Crystals that contain cadmium: calculated band gaps

The table lists the band gaps of 13 crystals that contain cadmium, calculated with LDA (VWN) in FLEUR. All structures used here had previously been relaxed with r2SCAN+D3(BJ). Unlike the other columns, the mean atomic mass is fixed by the formula and was not calculated.

```json
[
  {"crystal": "CdSe", "structure": "P3_221", "band gap (eV)": 0.28, "mean atomic mass (u)": 96},
  {"crystal": "K2CdH2Br2", "structure": "P4/mmm", "band gap (eV)": 0.16, "mean atomic mass (u)": 50},
  {"crystal": "Cd3Bi2S2Cl8", "structure": "C2/m", "band gap (eV)": 2.59, "mean atomic mass (u)": 74},
  {"crystal": "CdBr2", "structure": "R-3m", "band gap (eV)": 2.47, "mean atomic mass (u)": 91},
  {"crystal": "CdSnO2", "structure": "P4mm", "band gap (eV)": 0.38, "mean atomic mass (u)": 66},
  {"crystal": "CdI2", "structure": "P4_2/nmc", "band gap (eV)": 1.85, "mean atomic mass (u)": 122},
  {"crystal": "CdO", "structure": "rock salt", "band gap (eV)": 0.00, "mean atomic mass (u)": 64},
  {"crystal": "Al2CdSnO6", "structure": "P-3m1", "band gap (eV)": 0.00, "mean atomic mass (u)": 38},
  {"crystal": "Zn3CdCl8", "structure": "R-3m", "band gap (eV)": 3.67, "mean atomic mass (u)": 49},
  {"crystal": "K2CdBr2F2", "structure": "P4/mmm", "band gap (eV)": 2.71, "mean atomic mass (u)": 55},
  {"crystal": "K2CdI2F2", "structure": "P4/mmm", "band gap (eV)": 2.30, "mean atomic mass (u)": 69},
  {"crystal": "Cd3Br4Cl2", "structure": "P-1", "band gap (eV)": 2.56, "mean atomic mass (u)": 81},
  {"crystal": "CdCl2", "structure": "R-3m", "band gap (eV)": 3.18, "mean atomic mass (u)": 61}
]
```

Among the 3 crystals that contain oxygen, the band gap averages 0.13 eV. Among the remaining crystals it averages 2.18 eV. No clear trend links the band gap to the mean atomic mass among these crystals.